**Table of maximum gap near the Fermi level and maximum atomic spin moment for zirconium vacancies**

For each of 10 zirconium vacancies, the table gives maximum gap near the Fermi level and maximum atomic spin moment. The values come from calculations with r2SCAN, carried out in GPAW.

```
crystal	crystal structure	defect	max. gap near the Fermi level (eV)	max. spin moment of an atom (μB)
ZrO2	P4_2/nmc	Zr vacancy, cell of 23 atoms	2.657	0.5
Zr3GeO8	I-42m	Zr vacancy (4-fold site), cell of 23 atoms	3.055	0.5
Zr3SiO8	P-43m	Zr vacancy, cell of 47 atoms	3.057	0.5
Zr3TiO8	I-42m	Zr vacancy (8-fold site), cell of 23 atoms	2.343	0.5
Zr2SiGeO8	I-4	Zr vacancy (site 2 of 2), cell of 23 atoms	2.784	0.5
Zr3Sn3N8	R-3m	Zr vacancy (6-fold site), cell of 27 atoms	1.829	0.2
ZrHfSe4	–	Zr vacancy, sheet, cell of 23 atoms	0.948	0.2
ZrHfO4	Pmn2_1	Zr vacancy, cell of 23 atoms	3.026	0.5
Mg2Zr3O8	P6_3mc	Zr vacancy, cell of 25 atoms	2.409	0.5
Zr2HfTiO8	I-42m	Zr vacancy, cell of 23 atoms	2.683	0.5
```

Crystals with a larger maximum gap near the Fermi level tend to have a larger maximum atomic spin moment. The largest maximum gap near the Fermi level in the table belongs to the Zr vacancy in Zr3SiO8 (3.057 eV), the smallest maximum gap near the Fermi level to the Zr vacancy in ZrHfSe4 (0.948 eV).